The table below lists minimum direct gap and effective hole mass for 13 crystals of three elements, all calculated with HSE06 in VASP.

| crystal | structure | minimum direct gap (eV) | hole mass (mₑ) |
|---|---|---|---|
| Ga3InSb4 | P-43m | 0.44 | 0.06 |
| AgGaS2 | I-42d | 2.27 | 0.56 |
| Al3InP4 | Amm2 | 2.19 | 0.33 |
| GaIn6P7 | R3 | 1.56 | 0.19 |
| SiGeO4 | P2_1 | 5.89 | 3.49 |
| Sc6AsN5 | P31m | 2.76 | 0.81 |
| AlCuTe2 | I-42d | 2.20 | 0.33 |
| MgZnS2 | P3m1 | 3.64 | 0.54 |
| TiNiGe | half-Heusler | 1.86 | 0.73 |
| GaBN2 | R3m | 4.86 | 0.56 |
| YCuS2 | R-3m | 3.71 | 0.56 |
| V2Zn2O7 | C2/m | 4.18 | 1.90 |
| Ag2SiTe3 | Cmc2_1 | 1.37 | 0.53 |

For Ga3InSb4 the effective hole mass is 0.06 mₑ, the smallest in the set, whereas SiGeO4 reaches 3.49 mₑ, the largest. In general, a larger minimum direct gap comes with a larger effective hole mass in this table.

MgZnS2 goes against this: its minimum direct gap is larger than that of TiNiGe (3.64 eV against 1.86 eV), yet its effective hole mass is smaller, 0.54 mₑ against 0.73 mₑ. GaBN2 and Sc6AsN5 break the pattern as well. The minimum direct gap of GaBN2 is larger, at 4.86 eV compared with 2.76 eV, but its effective hole mass (0.56 mₑ) is smaller than that of Sc6AsN5 (0.81 mₑ). If you take the 3 crystals that contain indium, their effective hole mass averages 0.19 mₑ, while the rest come to 1.00 mₑ.